Calculated electron affinity and band gap: single layers that contain sulfur

Each row holds one of 8 single layers that contain sulfur. The columns give electron affinity and band gap. The values come from calculations with LDA in PySCF. The crystal structures had been relaxed beforehand with PBEsol.

```
crystal    electron affinity (eV)  band gap (eV)
Pb4SeS3                      3.32          1.390
NbReMo2S8                    4.57          1.239
NbReW2S8                     4.48          1.144
ZnBi2S4                      5.33          1.086
CdBi2S4                      5.62          0.939
MnBi2S4                      5.15          0.778
HfSn3S8                      6.37          0.738
GeSnBi4S8                    5.41          0.537
```

In most pairs of crystals, the one with the larger electron affinity has the smaller band gap. Compare NbReMo2S8 with NbReW2S8. The electron affinity of NbReMo2S8 is larger: 4.57 eV against 4.48 eV. The band gap of NbReMo2S8 is larger: 1.239 eV against 1.144 eV.